Below are gap between filled and empty levels and maximum shift of a host atom of 16 point defects in crystals that contain zinc. We calculated them with VASP at the PBEsol level.

```
crystal      crystal structure                                                                        defect  gap between filled and empty levels (eV)  max. shift of a host atom (Å)
ZnSnN2                     R3m                                           Sn-on-Zn antisite, cell of 28 atoms                                     0.000                           0.08
Zn5HgSe6                    Pm                                    Zn vacancy (site 1 of 5), cell of 23 atoms                                     0.000                           0.23
Cu2ZnSnS4                I-42m                                                  Cu vacancy, cell of 31 atoms                                     0.000                           0.07
MgZn2CdO4                 P3m1                           O vacancy (next to 1 Mg and 3 Zn), cell of 31 atoms                                     0.000                           0.07
MgZn2Te3                 P-4m2                                    Zn vacancy (site 1 of 2), cell of 23 atoms                                     0.000                           0.26
InGaZnO4                   R3m                                             Li interstitial, cell of 29 atoms                                     0.000                           0.11
Mg2Zn2CdO5                  Cm                                    Mg vacancy (site 2 of 2), cell of 29 atoms                                     0.000                           0.26
CaZn2P2                  P-3m1                                                  Zn vacancy, cell of 29 atoms                                     0.000                           0.12
Na2MgZnAs2               P-4m2       H interstitial, −2% biaxial strain in the (001) plane, cell of 25 atoms                                     0.000                           0.15
MgZn2Cd3O6                P3m1                             Zn-on-Cd antisite (site 3 of 3), cell of 48 atoms                                     0.075                           0.28
Zn3HgTe2Se2               Pmm2                                           Zn-on-Hg antisite, cell of 32 atoms                                     0.372                           0.17
ZnCd3Te4                 P-43m                                             Cd interstitial, cell of 33 atoms                                     0.465                           0.21
ZnSiN2                    P3m1  Si interstitial, −0.75% biaxial strain in the (0001) plane, cell of 37 atoms                                     0.622                           1.76
MgZn4CdO6                 Pmm2                           O vacancy (next to 1 Mg and 3 Zn), cell of 23 atoms                                     0.759                           0.29
Zn3Te2Se                 I-4m2                            Se-on-Zn antisite (next to 4 Te), cell of 30 atoms                                     1.117                           0.30
Zn2Al3GaO8                R-3m                     O vacancy (next to 2 Al, 1 Ga and 1 Zn), cell of 27 atoms                                     2.262                           0.37
```

In this table, maximum shift of a host atom and gap between filled and empty levels tend to rise together. Compare the Zn vacancy in MgZn2Te3 (maximum shift of a host atom 0.26 Å, gap between filled and empty levels 0.000 eV) with the Zn-on-Hg antisite in Zn3HgTe2Se2 (maximum shift of a host atom 0.17 Å, gap between filled and empty levels 0.372 eV). Here the crystal with the larger maximum shift of a host atom has the smaller gap between filled and empty levels. The Mg vacancy in Mg2Zn2CdO5 and the Cd interstitial in ZnCd3Te4 are another exception. The Mg vacancy in Mg2Zn2CdO5 has the larger maximum shift of a host atom, with 0.26 Å against 0.21 Å. Yet its gap between filled and empty levels is smaller, with 0.000 eV against 0.465 eV.